Computed shear modulus, volume per atom and density of crystals that contain cadmium

Using the unnamed code with HSE06, the shear modulus, volume per atom and density were calculated for 6 crystals that contain cadmium, and the table below presents them side by side. Unlike the other columns, the mean atomic mass is not computed from the calculations. It is fixed by the formula alone.

```
crystal,structure,shear modulus (GPa),mean atomic mass (u),volume per atom (Å³),density (g/cm³)
CdS,zinc blende,19,72,25.49,4.71
MgCd3S4,P-43m,19,61,24.75,4.11
MgCdS2,P-4m2,20,50,24.03,3.47
Mg3CdS4,P-43m,20,39,23.35,2.79
CdBiO3,R3,38,74,14.39,8.52
Cd2BiSbO6,R3,41,65,13.70,7.90
```

A general trend links the two properties, in that a larger volume per atom usually comes with a lower shear modulus. A mean shear modulus of 20 GPa is found for the 3 crystals that contain magnesium, against 33 GPa for all the rest.